The surface energy, mean nearest-neighbour distance, band gap and electron affinity shown here were calculated for 12 films that contain arsenic with the unnamed code at the r2SCAN level.

\begin{tabular}{lrrrrrr}
\hline
crystal & crystal structure & film & surface energy (J/m²) & mean nearest-neighbour distance (Å) & band gap (eV) & electron affinity (eV) \\
\hline
Ag3AsS4(100) & Pmn2\_1 & 7.7 Å & 0.30 & 2.290 & 1.8 & 4.19 \\
SrMg2As2(10-11) & P-3m1 & 6.8 Å & 0.56 & 2.723 & 2.0 & 2.00 \\
AlGa2As3(100) & Imm2 & 4.0 Å & 0.61 & 2.385 & 2.0 & 3.59 \\
Ga2In3As5(11-20) & R3m & 6.3 Å & 0.61 & 2.517 & 0.7 & 4.50 \\
BeSnAs2(110) & I-42d & 4.0 Å & 0.68 & 2.294 & 1.0 & 4.33 \\
In5AsP4(11-20) & R3m & 6.4 Å & 0.72 & 2.545 & 0.9 & 4.47 \\
BaCd2As2(10-11) & P-3m1 & 13.9 Å & 0.73 & 2.808 & 0.7 & 3.78 \\
ZnAl4As4Se(11-20) & R3m & 8.0 Å & 0.76 & 2.408 & 1.6 & 4.02 \\
GaAlAs2(110) & I-42d & 6.0 Å & 0.84 & 2.436 & 0.6 & 4.85 \\
Y4ScAs5(100) & I4/m & 9.0 Å & 1.02 & 2.759 & 0.2 & 3.93 \\
FeAsSe(100) & P2\_1/c & 10.7 Å & 1.05 & 2.292 & 0.3 & 4.80 \\
RuAs2(010) & Pnnm & 15.4 Å & 1.44 & 2.428 & 0.3 & 4.87 \\
\hline
\end{tabular}

For most crystals, the higher the surface energy, the smaller the band gap. ZnAl4As4Se(11-20) and Ga2In3As5(11-20) go against this. ZnAl4As4Se(11-20) has the higher surface energy (0.76 J/m² against 0.61 J/m²), yet its band gap, 1.6 eV, is larger than that of Ga2In3As5(11-20), 0.7 eV.